Using VASP 6.6.1 at the PBEsol level, we obtain the formation energy and minimum direct gap for 12 crystals that contain strontium. The table below summarizes them.

| crystal | structure | formation energy (eV/atom) | minimum direct gap (eV) |
|---|---|---|---|
| BaSrP4O12 | P2/m | -2.459 | 5.26 |
| Sr2TaAlO6 | C2/m | -3.202 | 3.59 |
| Na2SrV4O12 | P4/nbm | -2.519 | 2.97 |
| Sr3HfSn2O9 | Cmmm | -2.708 | 2.93 |
| SrSe | rock salt | -2.071 | 2.62 |
| Sr2TeS | R-3m | -1.925 | 2.12 |
| SrCaSn2O6 | I-42m | -2.326 | 2.04 |
| SrTiPb2O6 | P4mm | -2.087 | 1.47 |
| BaSrBi4O12 | P2/m | -1.449 | 1.44 |
| SrScCuS3 | Cmcm | -1.686 | 1.05 |
| BaSrMg4Sb4 | P2/m | -0.758 | 0.79 |
| Sr2Li2TeC | Pmn2_1 | -0.317 | 0.60 |

BaSrP4O12 shows the largest minimum direct gap in the table (5.26 eV), while Sr2Li2TeC shows the smallest (0.60 eV). On the whole, the formation energy falls as the minimum direct gap rises, although the trend admits exceptions. BaSrP4O12 and Sr3HfSn2O9 depart from the trend. With a minimum direct gap of 5.26 eV, BaSrP4O12 exceeds Sr3HfSn2O9 (2.93 eV), yet the formation energy of BaSrP4O12, -2.459 eV/atom, is higher than that of Sr3HfSn2O9, -2.708 eV/atom. A mean minimum direct gap of 2.81 eV characterizes the 7 crystals that contain oxygen, compared with 1.44 eV for the others.

Whether every crystal considered here can be made lies beyond what such calculations show. A few exist only on paper.